Below are longitudinal speed of sound, mean nearest-neighbour distance, shear modulus and Poisson's ratio of 9 crystals that contain titanium. All values come from PBEsol calculations in the unnamed plane-wave code.

| crystal | longitudinal speed of sound (km/s) | mean nearest-neighbour distance (Å) | shear modulus (GPa) | Poisson's ratio |
|---|---|---|---|---|
| Ti3CrN4 (Pm-3m) | 9.68 | 2.09 | 184 | 0.240 |
| ZrTi2N (Cmmm) | 6.92 | 2.10 | 91 | 0.245 |
| TiNb2CN2 (Amm2) | 8.48 | 2.19 | 169 | 0.259 |
| TiSi2 (Fddd) | 8.67 | 2.52 | 120 | 0.189 |
| TiTaSi4 (F222) | 7.20 | 2.53 | 131 | 0.200 |
| TiAlCoRu (F-43m) | 7.10 | 2.55 | 126 | 0.257 |
| Ti6SiGe2 (P-62m) | 6.85 | 2.58 | 83 | 0.260 |
| Ti3NbSi4 (Pmm2) | 7.48 | 2.65 | 88 | 0.260 |
| Ba2ZrTiSe6 (Fm-3m) | 4.35 | 2.72 | 30 | 0.305 |

In most cases, the shear modulus decreases as the mean nearest-neighbour distance increases. The trend does not hold for TiTaSi4 and ZrTi2N. With 2.53 Å against 2.10 Å, the mean nearest-neighbour distance of TiTaSi4 is larger, while its shear modulus, 131 GPa against 91 GPa, is higher. The mean nearest-neighbour distance ranges from 2.09 Å for Ti3CrN4 to 2.72 Å for Ba2ZrTiSe6.